Crystals that contain germanium compared by shear modulus, Debye temperature and Poisson's ratio

Using UPET 0.3.1 and the PET-OMat-S method, we computed the shear modulus, Debye temperature and Poisson's ratio for 18 crystals that contain germanium, and the table gathers them in one place.

| crystal | structure | shear modulus (GPa) | elastic Debye temperature (K) | Poisson's ratio |
|---|---|---|---|---|
| Fe3Ge | Cu3Au type | 64 | 404.9 | 0.3097 |
| Si4GeSn2C5 | Cm | 101 | 628.1 | 0.2143 |
| GeSnO4 | F-43m | 17 | 286.7 | 0.4094 |
| TiNiGe | half-Heusler | 78 | 462.0 | 0.2721 |
| LiFe3Co3Si2Ge2 | R3m | 76 | 478.7 | 0.2936 |
| GeSn2Te2Se | P-3m1 | 24 | 211.3 | 0.2663 |
| ZrPdGe | half-Heusler | 50 | 317.7 | 0.3219 |
| Ge4SnSe3S2 | R-3m | 31 | 284.2 | 0.2613 |
| ScNbGe2 | Amm2 | 36 | 300.2 | 0.3513 |
| Fe6PtGe | P4/mmm | 45 | 306.1 | 0.3528 |
| Pt3RuSi3Ge | Pm | 71 | 334.8 | 0.3234 |
| MgCu2GeTe4 | I-4 | 18 | 203.6 | 0.3197 |
| NbVW2Si4Ge4 | Pmmm | 127 | 515.0 | 0.2001 |
| W6Si2Ge | P-62m | 57 | 265.0 | 0.3929 |
| Pd4SiGe3 | Pm | 44 | 298.4 | 0.3449 |
| Ta3Ge | Pm-3n | 67 | 275.1 | 0.3350 |
| Fe3Ge2 | P-6m2 | 62 | 398.0 | 0.2969 |
| Ca2GeSn | Amm2 | 23 | 258.9 | 0.2628 |

There is a general tendency in the table for a higher Debye temperature to go along with a higher shear modulus. One exception is Fe6PtGe. Its Debye temperature of 306.1 K is higher than the 275.1 K of Ta3Ge, but its shear modulus, at 45 GPa, is lower than that of Ta3Ge, at 67 GPa. On average, the shear modulus is 79 GPa for the 6 crystals that contain silicon and 43 GPa for the remaining ones.